### Crystals of space group R3 that contain bismuth compared by band gap and lattice parameter c

What follows is a table of band gap and lattice parameter c for 14 crystals of space group R3 that contain bismuth, all of it calculated with WC in SIESTA.

<table>
<tr><th>crystal</th><th>band gap (eV)</th><th>c (Å)</th></tr>
<tr><td>GaInBi2O6</td><td>2.902</td><td>14.1709</td></tr>
<tr><td>ScGa2BiO6</td><td>2.834</td><td>13.7513</td></tr>
<tr><td>ScGaBi2O6</td><td>2.815</td><td>14.0062</td></tr>
<tr><td>ScAlGaBiO6</td><td>2.746</td><td>13.3945</td></tr>
<tr><td>ScAl2BiO6</td><td>2.717</td><td>13.1625</td></tr>
<tr><td>Sc2AlBiO6</td><td>2.453</td><td>14.3004</td></tr>
<tr><td>GaBi3O6</td><td>1.992</td><td>14.7412</td></tr>
<tr><td>GaIn2BiO6</td><td>1.547</td><td>14.4109</td></tr>
<tr><td>NaLiBi2O6</td><td>0.879</td><td>15.0302</td></tr>
<tr><td>AlFeBi2O6</td><td>0.849</td><td>13.4757</td></tr>
<tr><td>InAg4Bi</td><td>0.000</td><td>13.6217</td></tr>
<tr><td>TiFe2BiO6</td><td>0.000</td><td>14.1643</td></tr>
<tr><td>Pt4Bi7Sb</td><td>0.000</td><td>11.8449</td></tr>
<tr><td>InAu4Bi</td><td>0.000</td><td>13.6904</td></tr>
</table>

There is no obvious pattern connecting the lattice parameter c with the band gap in this set. With a lattice parameter c of 14.1709 Å for GaInBi2O6 and 14.1643 Å for TiFe2BiO6, the two are nearly alike in that respect. Their band gaps, 2.902 eV and 0.000 eV, are not. Splitting the table in two, I get a mean lattice parameter c of 14.0553 Å for the 11 crystals that contain oxygen and of 13.0523 Å for the rest.